Crystals that contain sulfur compared by formation energy and Debye temperature

I run PBEsol calculations in the unnamed plane-wave code for 9 crystals that contain sulfur, and the table shows the resulting formation energy and Debye temperature. Unlike the other columns, the mean atomic mass follows directly from the formula.

```
crystal       structure  formation energy (eV/atom)  mean atomic mass (u)  elastic Debye temperature (K)
Mg8TeSe4S3         R-3m                      −1.251                    46                         416.25
Cd4SO3            Pm-3m                      −0.799                    66                         337.70
Ga4Cu2P2Se3S         C2                      −0.457                    61                         332.40
MgZnGeS4           Imma                      −0.652                    42                         323.01
Cu2GeSe2S          Imm2                      −0.260                    65                         284.53
CdPb3S4           Pm-3m                      −0.511                   108                         237.56
In2SeS           P4/nmm                      −0.446                    85                         210.08
ZnHgSeS             R3m                      −0.449                    94                         208.46
Cd3HgTe2SeS          Cm                      −0.387                   113                         161.79
```

Mg8TeSe4S3 has the highest Debye temperature in the table, 416.25 K, and Cd3HgTe2SeS the lowest, 161.79 K. I see a tendency for the Debye temperature to be lower in crystals whose mean atomic mass is higher. Cd4SO3 and MgZnGeS4 go against this: Cd4SO3 has the higher mean atomic mass (66 u against 42 u), yet its Debye temperature is higher, 337.70 K against 323.01 K.